The table below lists the elastic constant C13, electron mean free path at 300 K, Poisson's ratio and Young's modulus of 13 crystals that contain rhodium, all calculated with PBEsol in the unnamed code.

| crystal | structure | C13 (GPa) | electron mean free path at 300 K (nm) | Poisson's ratio | Young's modulus (GPa) |
|---|---|---|---|---|---|
| TaRhRu2 | P4/mmm | 238.27 | 7.1 | 0.28 | 391 |
| PtRhIr2 | P4mm | 234.84 | 7.8 | 0.27 | 456 |
| Cu2PtRh | P4mm | 192.02 | 6.3 | 0.33 | 221 |
| AlRh2W | P4/mmm | 188.70 | 23.3 | 0.26 | 376 |
| AlCuRh2 | P4/mmm | 180.55 | 6.7 | 0.32 | 234 |
| NbAl5Rh4 | P4/mmm | 144.35 | 19.1 | 0.28 | 262 |
| TaAl2Rh | P4/mmm | 140.78 | 6.8 | 0.32 | 201 |
| Cu6RhIr | P-6m2 | 132.01 | 6.1 | 0.41 | 110 |
| Zr3Al3Cu2Rh | P-62m | 116.76 | 3.3 | 0.29 | 176 |
| Ag2RhIr | P3m1 | 116.72 | 7.9 | 0.34 | 194 |
| AlNiRh | P3m1 | 113.74 | 10.1 | 0.30 | 236 |
| AlCu6Rh | P-6m2 | 107.37 | 15.3 | 0.35 | 158 |
| Al3CoRh | P3m1 | 91.86 | 5.5 | 0.30 | 187 |

There is a general trend in the table for the Young's modulus to be higher where the elastic constant C13 is higher. The trend does not hold for Cu2PtRh and NbAl5Rh4. Cu2PtRh has a higher elastic constant C13 than NbAl5Rh4 (192.02 GPa and 144.35 GPa). Its Young's modulus of 221 GPa is still lower than the 262 GPa of NbAl5Rh4. For Cu2PtRh and AlRh2W the elastic constant C13 is almost the same (192.02 GPa versus 188.70 GPa), yet the Young's modulus of Cu2PtRh is 221 GPa and that of AlRh2W is 376 GPa.